### Calculated defect formation energy, outward shift of the neighbours and maximum shift of a host atom of point defects in crystals that contain molybdenum

Using UPET 0.3.1 at the PET-OMat-S level, we calculated the defect formation energy, outward shift of the neighbours and maximum shift of a host atom of 8 point defects in crystals that contain molybdenum. The results are tabulated below.

| crystal | crystal structure | defect | defect formation energy (eV) | mean outward shift of neighbours (Å) | max. shift of a host atom (Å) |
|---|---|---|---|---|---|
| W3Mo5 | Pmmm | W vacancy (next to 6 Mo and 2 W), cell of 31 atoms | 3.13 | -0.026 | 0.032 |
| CrMoC2 | P-3m1 | Mo-on-Cr antisite, cell of 36 atoms | 0.04 | 0.055 | 0.055 |
| Mo3B2 | P4/mbm | Mo vacancy (6-fold site), cell of 29 atoms | 2.07 | -0.035 | 0.066 |
| Al5CuWMo | P4/mmm | Al-on-Cu antisite, cell of 32 atoms | -0.73 | 0.018 | 0.068 |
| TaWMo2P4 | Amm2 | Mo vacancy (site 2 of 2), cell of 23 atoms | 2.33 | -0.049 | 0.069 |
| Fe2MoB4 | Immm | B vacancy (5-fold site), cell of 34 atoms | 0.64 | -0.043 | 0.084 |
| Ti2MoSi2 | P4/mbm | Mo vacancy, cell of 39 atoms | 2.70 | -0.059 | 0.116 |
| Ti3MoSi2C6 | C2 | C vacancy (site 1 of 3), cell of 35 atoms | 1.17 | -0.095 | 0.136 |

The maximum shift of a host atom and the outward shift of the neighbours broadly move in opposite directions: crystals with a larger maximum shift of a host atom mostly show a smaller outward shift of the neighbours. Compare the Mo-on-Cr antisite in CrMoC2 with the W vacancy in W3Mo5: the former has the larger maximum shift of a host atom, at 0.055 Å against 0.032 Å, but its outward shift of the neighbours of 0.055 Å is larger than the -0.026 Å of the W vacancy in W3Mo5. Averaged over the 3 crystals that contain tungsten, the maximum shift of a host atom is 0.056 Å. The remaining crystals average 0.091 Å. Each defect is neutral, and its energy assumes that atoms are exchanged with the pure elements.